## Minimum direct gap, electron affinity and mean nearest-neighbour distance of films that contain yttrium

The following table contains calculated minimum direct gap, electron affinity and mean nearest-neighbour distance for 10 films that contain yttrium. All calculations used PBEsol and were run in VASP 6.6.1.

```
crystal	crystal structure	film	minimum direct gap (eV)	electron affinity (eV)	mean nearest-neighbour distance (Å)
LuYO3(11-20)	P3m1	7.2 Å	2.96	1.677	2.122
Y2O3(001)	P-42_1c	8.8 Å	2.59	1.656	2.086
LiYS2(11-20)	R-3m	7.7 Å	2.19	2.914	2.483
Y3P3Se2O10(100)	–	10 Å, Se at the surface	1.86	2.736	1.743
YSc2In3N6(100)	C2/m	20.9 Å	1.84	2.967	2.264
YCuSO(11-20)	R3m	5.7 Å	1.64	2.433	2.119
Y2ScBiN4(11-20)	–	8 Å, Bi at the surface	1.39	1.930	2.168
YSc2InN4(100)	I-4m2	11.6 Å	0.98	2.788	2.220
YScInN3(110)	I4mm	9.4 Å	0.85	2.890	2.238
YInP2(110)	–	8 Å, Y at the surface	0.68	3.945	2.613
```

As a rule, though not in every case, the electron affinity is larger for crystals whose mean nearest-neighbour distance is larger. LuYO3(11-20) and Y3P3Se2O10(100) depart from this trend: LuYO3(11-20) has the larger mean nearest-neighbour distance (2.122 Å against 1.743 Å), yet its electron affinity is smaller (1.677 eV against 2.736 eV). Taking the 4 entries that contain indium separately, we obtain a mean electron affinity of 3.147 eV, against 2.224 eV for the rest of the table.